Calculated density of states near the Fermi level, net spin moment per atom and degree of spin polarisation near the Fermi level of crystals that contain copper

The following table holds 6 crystals that contain copper. For each of them the density of states near the Fermi level, net spin moment per atom and degree of spin polarisation near the Fermi level were calculated with PBEsol, and the program used was FLEUR MaX-R8.1.

```
crystal   structure  DOS within 0.2 eV of the Fermi level (states/eV per atom)  net moment per atom (μB)  degree of spin polarisation (%)
MnCuAs         Pmm2                                                       0.63                      0.95                               12
CoCu6Pt      P4/mmm                                                       0.80                      0.18                               57
Co3Cu4         R-3m                                                       0.92                      0.67                               62
Co5Cu          C2/m                                                       0.98                      1.32                               68
AlCoCuRh      F-43m                                                       1.03                      0.26                               72
CoCuAg         Imm2                                                       1.37                      0.54                               76
```

The degree of spin polarisation near the Fermi level is highest for CoCuAg, at 76 %, and lowest for MnCuAs, at 12 %. Here the degree of spin polarisation near the Fermi level and the density of states near the Fermi level put the crystals in the same order, from the first crystal to the last.